# Tabulated band gaps for crystals that contain aluminium

For 11 crystals that contain aluminium, the band gaps were calculated with G0W0@PBEsol in VASP, and the results are collected in the following table. The geometries had been obtained in advance by relaxation with r2SCAN. It should be borne in mind that the mean atomic mass is determined by the chemical formula alone and was not calculated.

```
crystal             mean atomic mass (u)  band gap (eV)
Al2O3 (Cmc2_1)                        20            7.2
LaAl2SbO6 (P4/mmm)                    41            3.6
BaZrAl2O6 (P4/mmm)                    38            3.1
ScAl2InN4 (P2/m)                      34            3.0
ScAlIn2N4 (Cm)                        45            2.1
AlGaIn2P4 (Cm)                        56            1.9
Al3GaAs3P (R3m)                       51            1.8
AlSb (wurtzite)                       74            1.6
AlInBP3 (Cm)                          41            1.3
Al3GaSb4 (P-43m)                      80            1.0
AlRu (CsCl type)                      64            0.0
```

The band gap tends to be smaller where the mean atomic mass is higher. Comparison of AlGaIn2P4 with AlInBP3 shows a departure from this pattern. The mean atomic mass of AlGaIn2P4 is higher (56 u compared with 41 u), whereas its band gap is larger (1.9 eV compared with 1.3 eV). LaAl2SbO6 and ScAl2InN4 constitute a further case in which the tendency is not obeyed. Despite the higher mean atomic mass of LaAl2SbO6 (41 u, as against 34 u), the band gap calculated for LaAl2SbO6, 3.6 eV, is larger than the 3.0 eV of ScAl2InN4. The band gap ranges from 0.0 eV for AlRu to 7.2 eV for Al2O3. Of the crystals listed, 3 contain oxygen. Their mean band gap is 4.6 eV, against 1.6 eV for the others.